# Calculated density, Debye temperature and bulk modulus of crystals that contain tungsten

Here 9 crystals that contain tungsten are set side by side by their density, Debye temperature and bulk modulus. Every value was computed with SevenNet-l3i5 using SevenNet.

| crystal | density (g/cm³) | elastic Debye temperature (K) | bulk modulus (GPa) |
|---|---|---|---|
| Nb5Ga2W (P-4m2) | 9.53 | 338 | 185.5 |
| Ta2W2Si7Ge (Imm2) | 9.57 | 424 | 199.8 |
| W3MoSi7Ge (Cm) | 9.11 | 446 | 212.8 |
| TaFe2W (Heusler) | 14.13 | 198 | 224.2 |
| NbVW2 (C2/m) | 13.34 | 273 | 251.8 |
| CoNiIrW (Pmmm) | 15.79 | 354 | 275.0 |
| WMo3 (P2/m) | 12.23 | 281 | 279.9 |
| CuIrW2 (Pmm2) | 17.62 | 245 | 283.7 |
| PtW (Pmma) | 20.23 | 257 | 295.2 |

Nb5Ga2W has the lowest bulk modulus in the table (185.5 GPa), and PtW the highest (295.2 GPa). In most cases, the crystals with the higher density are also the ones with the higher bulk modulus. TaFe2W and WMo3 go against the tendency: TaFe2W has the higher density of the two (14.13 g/cm³ against 12.23 g/cm³), while its bulk modulus is lower (224.2 GPa against 279.9 GPa).